### Data set: density of states near the Fermi level, volume per atom and formation energy of crystals that contain zirconium

We calculate the density of states near the Fermi level, volume per atom and formation energy of 8 crystals that contain zirconium with LDA, running Quantum ESPRESSO, and collect the results in this table. LDA usually gives volumes slightly smaller than measured ones, and so densities slightly too high.

```json
[
  {"crystal": "BaZrGe2", "structure": "Pmn2_1", "DOS within 0.2 eV of the Fermi level (states/eV per atom)": 0.607, "volume per atom (Å³)": 22.89, "formation energy (eV/atom)": -0.6288},
  {"crystal": "Zr6NiTe2", "structure": "P-62m", "DOS within 0.2 eV of the Fermi level (states/eV per atom)": 0.596, "volume per atom (Å³)": 20.15, "formation energy (eV/atom)": -0.6619},
  {"crystal": "ZrAgIr4", "structure": "F-43m", "DOS within 0.2 eV of the Fermi level (states/eV per atom)": 1.087, "volume per atom (Å³)": 15.91, "formation energy (eV/atom)": -0.2116},
  {"crystal": "ZrHfTi2Si4", "structure": "Pm", "DOS within 0.2 eV of the Fermi level (states/eV per atom)": 0.283, "volume per atom (Å³)": 15.41, "formation energy (eV/atom)": -0.9002},
  {"crystal": "ZrHf2C3", "structure": "P-3m1", "DOS within 0.2 eV of the Fermi level (states/eV per atom)": 0.144, "volume per atom (Å³)": 12.17, "formation energy (eV/atom)": -0.9956},
  {"crystal": "ZrHf2C3", "structure": "Immm", "DOS within 0.2 eV of the Fermi level (states/eV per atom)": 0.143, "volume per atom (Å³)": 12.15, "formation energy (eV/atom)": -0.9948},
  {"crystal": "Zr3HfC2N2", "structure": "Cm", "DOS within 0.2 eV of the Fermi level (states/eV per atom)": 0.249, "volume per atom (Å³)": 11.93, "formation energy (eV/atom)": -1.6202},
  {"crystal": "Zr2HfTiN4", "structure": "Pmm2", "DOS within 0.2 eV of the Fermi level (states/eV per atom)": 0.348, "volume per atom (Å³)": 10.91, "formation energy (eV/atom)": -2.1572}
]
```

As a rule, though not without exceptions, the volume per atom is larger where the formation energy is higher. ZrAgIr4 and BaZrGe2 run against this tendency: ZrAgIr4 has the higher formation energy (-0.2116 eV/atom against -0.6288 eV/atom), yet its volume per atom is smaller (15.91 Å³ against 22.89 Å³). Averaged over the 5 crystals that contain hafnium, the volume per atom comes to 12.51 Å³. The other crystals give a mean of 19.65 Å³.